Below are 9 crystals of space group P3m1. The Debye temperature and formation energy in the table come from LDA calculations run in CP2K 2026.2.

```
crystal     elastic Debye temperature (K)  formation energy (eV/atom)
Zn5HgS6                             309.1                       -0.81
Cd2Hg2SeS3                          180.7                       -0.44
AlGa2As2P                           387.6                       -0.42
ZnCdTe2                             192.0                       -0.37
GeSnSeS                             203.3                       -0.28
GaIn2AsP2                           310.9                       -0.26
HgZnTe2                             173.2                       -0.26
GaIn2BiP2                           250.3                       -0.13
In3SbP2                             250.1                       -0.13
```

Sorting by Debye temperature does not put the formation energy in any recognizable order.